For 6 films with (110) faces, the table gives the electron affinity and band gap as calculated with PW91 in GPAW. The geometries come from an earlier relaxation with r2SCAN.

\begin{tabular}{lrrrr}
\hline
crystal & crystal structure & film & electron affinity (eV) & band gap (eV) \\
\hline
SrCaOsH6(110) & F-43m & 7.8 Å & 2.4 & 1.655 \\
AlSb(110) & zinc blende & 8.8 Å & 3.9 & 0.899 \\
SiGeO4(110) & C222\_1 & 10.0 Å & 4.1 & 3.800 \\
ZrGeTe4(110) & Cmc2\_1 & 11.6 Å & 4.1 & 0.460 \\
CdGeAs2(110) & I-42d & 4.3 Å & 4.3 & 0.943 \\
TiO2(110) & rutile & 16.2 Å & 5.6 & 1.694 \\
\hline
\end{tabular}

No clear connection between the electron affinity and the band gap can be seen here. The electron affinity ranges from 2.4 eV for SrCaOsH6(110) to 5.6 eV for TiO2(110).